Crystals of three elements: bulk modulus, Poisson's ratio and volume per atom

The table holds calculated bulk modulus, Poisson's ratio and volume per atom. It covers 14 crystals of three elements. The calculations used MACE-MPA-0 in MACE. The mass column needs no calculation. The formula fixes it.

\begin{tabular}{lrrrr}
\hline
crystal & mean atomic mass (u) & bulk modulus (GPa) & Poisson's ratio & volume per atom (Å³) \\
\hline
LaYCl6 (P-3) & 55.06 & 31.4 & 0.29 & 26.101 \\
Zn3Te2Se (P3m1) & 88.39 & 47.1 & 0.30 & 27.777 \\
Li2InNi (F-43m) & 46.85 & 55.0 & 0.28 & 15.080 \\
Ge2SeS3 (Imm2) & 53.40 & 57.4 & 0.29 & 20.682 \\
Ag2AuSn (P-6m2) & 132.85 & 65.8 & 0.41 & 20.233 \\
Ga5As4P (Cm) & 67.93 & 69.0 & 0.27 & 23.042 \\
In2Ni3Sb (P6/mmm) & 87.91 & 102.2 & 0.31 & 17.521 \\
CaZn3O4 (P3m1) & 37.53 & 105.6 & 0.40 & 13.766 \\
ScGa5N6 (Cm) & 39.80 & 150.7 & 0.27 & 12.075 \\
ScIn3O6 (R32) & 48.54 & 157.0 & 0.32 & 12.941 \\
MoTe2O9 (P-3m1) & 41.26 & 159.3 & 0.23 & 14.041 \\
Fe3Ni2Pt (Pmma) & 80.00 & 184.6 & 0.31 & 12.350 \\
CoNi6Cu (P4/mmm) & 59.33 & 197.3 & 0.29 & 11.067 \\
Ta3WN4 (Imm2) & 97.84 & 354.9 & 0.34 & 10.610 \\
\hline
\end{tabular}

As a rule, the volume per atom is smaller where the bulk modulus is higher. The rule is not strict. Not every pair fits. For Ga5As4P the bulk modulus is 69.0 GPa and the volume per atom is 23.042 Å³. For Li2InNi they are 55.0 GPa and 15.080 Å³. The volume per atom of Ga5As4P is larger, although its bulk modulus is higher. The highest bulk modulus belongs to Ta3WN4, at 354.9 GPa. The lowest bulk modulus belongs to LaYCl6, at 31.4 GPa.